The values in the table were not taken from experiment but calculated with PET-OMAD-S in UPET: they gave the bulk modulus, Grüneisen parameter, c-axis thermal expansion coefficient at 300 K and volume per atom of 10 crystals of two elements.

```
crystal  structure  bulk modulus (GPa)  Grüneisen parameter at 300 K  c-axis thermal expansion coefficient at 300 K (×10⁻⁶/K)  volume per atom (Å³)
RhTe     NiAs type               134.6                           2.5                                                      8.8                19.689
AuSn     NiAs type                84.6                           2.2                                                     23.6                22.491
ScAu2       I4/mmm               128.8                           2.1                                                     12.8                17.799
Y2O3         P-3m1               147.4                           2.0                                                     19.5                13.234
CaZn5       P6/mmm                70.1                           2.0                                                      6.7                16.694
TiS      NiAs type               138.2                           1.9                                                      0.1                14.252
TiSe       WC type               120.4                           1.6                                                      7.3                16.470
NbMo3       P4/mmm               230.4                           1.6                                                      5.4                15.813
SiS2        P3_221                35.2                           1.4                                                    −11.0                20.974
CO2          I-42d               145.8                           1.0                                                     −1.7                 7.615
```

The Grüneisen parameter was largest for RhTe and smallest for CO2, with values of 2.5 and 1.0. As a rule, though not without exceptions, the crystals with the larger Grüneisen parameter were also those with the larger c-axis thermal expansion coefficient at 300 K. This did not hold for RhTe and Y2O3. Although the Grüneisen parameter was larger for RhTe (2.5) than for Y2O3 (2.0), the c-axis thermal expansion coefficient at 300 K of RhTe (8.8 ×10⁻⁶/K) was smaller than that of Y2O3 (19.5 ×10⁻⁶/K).